# Films with (001) faces that contain oxygen and their calculated band gap and ionisation energy

The table below gives band gap and ionisation energy for 12 films with (001) faces that contain oxygen. All values were obtained from r2SCAN calculations carried out in the unnamed code.

```
crystal         crystal structure    film  band gap (eV)  ionisation energy (eV)
Sr3SiO(001)                  Pnma  10.6 Å            0.3                   1.898
Li2O(001)                    Pnma   5.8 Å            2.8                   3.713
RuWO4(001)                P-42_1m   5.7 Å            0.8                   5.689
HfTiO4(001)                  P2/c  10.3 Å            2.6                   6.291
TiO2(001)                I4_1/amd  11.9 Å            1.8                   6.434
Ag2SeO4(001)                 Fddd  15.7 Å            1.1                   6.460
ScAl2InO6(001)             P2_1/c  10.3 Å            2.4                   7.011
Zr3HfO8(001)                 Immm  10.4 Å            3.1                   7.113
TaGaO4(001)                  P2/c   9.9 Å            3.4                   7.238
HfO2(001)                    Pbca   5.1 Å            3.7                   7.611
SiO2(001)                P4_12_12   5.3 Å            4.1                   8.235
CO2(001)                 P4_12_12   7.1 Å            6.1                   9.456
```

Among these crystals, CO2(001) has the largest band gap, 6.1 eV, and Sr3SiO(001) the smallest, 0.3 eV. In general, the band gap is larger where the ionisation energy is higher, with some exceptions. Compared with Li2O(001), Ag2SeO4(001) has a higher ionisation energy (6.460 eV versus 3.713 eV) but a band gap that is smaller (1.1 eV versus 2.8 eV), contrary to the general tendency.